For 6 crystals with the zinc-blende structure, the lattice parameter a and density were calculated with BLYP+D4 using GPAW 26.7.0, and the results are collected in the following table. The mean atomic mass given in the table is not a calculated result but follows directly from the chemical formula.

| crystal | mean atomic mass (u) | a (Å) | density (g/cm³) |
|---|---|---|---|
| CdS | 72 | 5.88 | 4.722 |
| CdTe | 120 | 6.52 | 5.741 |
| CaSe | 60 | 6.53 | 2.844 |
| BeTe | 68 | 5.60 | 5.174 |
| InP | 73 | 5.92 | 4.674 |
| HgSe | 140 | 6.24 | 7.653 |

Comparing the lattice parameter a with the density across the table reveals no clear trend. Of the crystals listed, CaSe has the largest lattice parameter a (6.53 Å), while the smallest lattice parameter a belongs to BeTe (5.60 Å). Comparing CdTe with CaSe is instructive here: their lattice parameter a differs only slightly, 6.52 Å against 6.53 Å, while their density is clearly different, 5.741 g/cm³ against 2.844 g/cm³.